The change in volume per atom, density of states near the Fermi level and distance to the site's neighbours of 14 point defects in crystals that contain titanium were calculated with r2SCAN, using the unnamed code, and are collected in the table.

```
crystal    crystal structure                      defect  change in volume (%)  DOS within 0.4 eV of the Fermi level (states/eV per atom)  mean distance to neighbours (Å)
TiIrO4                  Cmmm                     6.25% N                 0.446                                                      0.339                            1.959
Ti3AlC                 Pm-3m  Nb-doped, cell of 40 atoms                 0.379                                                      0.659                            2.157
Ti6AlSiC4              P-6m2   B-doped, cell of 48 atoms                 0.630                                                      0.295                            2.177
HfTi2NbN4               C2/m                    16.7% Zr                 0.140                                                      0.384                            2.234
TiTa3C3                  R3m                     4.76% P                 1.656                                                      0.392                            2.359
TiAlCu2              Heusler                       25% V                -0.445                                                      0.436                            2.605
HfTiW2Si4                 Pm  Ge-doped, cell of 32 atoms                 0.545                                                      0.520                            2.659
Ti2Si3Ge                  C2  Ga-doped, cell of 36 atoms                 0.098                                                      0.357                            2.695
Ti4Si5Ge3                 C2  Al-doped, cell of 36 atoms                 0.104                                                      0.362                            2.714
HfTiSi2               Pmn2_1                      25% Zr                 0.585                                                      0.322                            2.752
Ti2Cu                 I4/mmm  Co-doped, cell of 27 atoms                -0.916                                                      0.666                            2.754
TiAl2                   Cmmm  Ta-doped, cell of 36 atoms                 0.079                                                      0.424                            2.831
Ti                       hcp                    5.56% Ga                -1.248                                                      1.089                            2.855
Ti2Rh                 I4/mmm   V-doped, cell of 27 atoms                -0.798                                                      0.552                            2.867
```

Among the entries, the largest distance to the site's neighbours belongs to V-doped Ti2Rh, at 2.867 Å, and the smallest to TiIrO4 with 6.25% N, at 1.959 Å. For the majority of entries, a larger change in volume per atom is accompanied by a smaller distance to the site's neighbours.

Comparing TiTa3C3 with 4.76% P with TiIrO4 with 6.25% N gives a counterexample. The change in volume per atom of TiTa3C3 with 4.76% P (1.656 %) exceeds that of TiIrO4 with 6.25% N (0.446 %), while the distance to the site's neighbours of TiTa3C3 with 4.76% P (2.359 Å) is larger than that of TiIrO4 with 6.25% N (1.959 Å). A similar departure occurs for HfTiSi2 with 25% Zr and HfTi2NbN4 with 16.7% Zr. Although HfTiSi2 with 25% Zr has the larger change in volume per atom (0.585 %, compared with 0.140 % for HfTi2NbN4 with 16.7% Zr), the distance to the site's neighbours of HfTiSi2 with 25% Zr is larger, at 2.752 Å against 2.234 Å. For the 3 crystals that contain carbon, the distance to the site's neighbours averages 2.231 Å. The other crystals average 2.630 Å.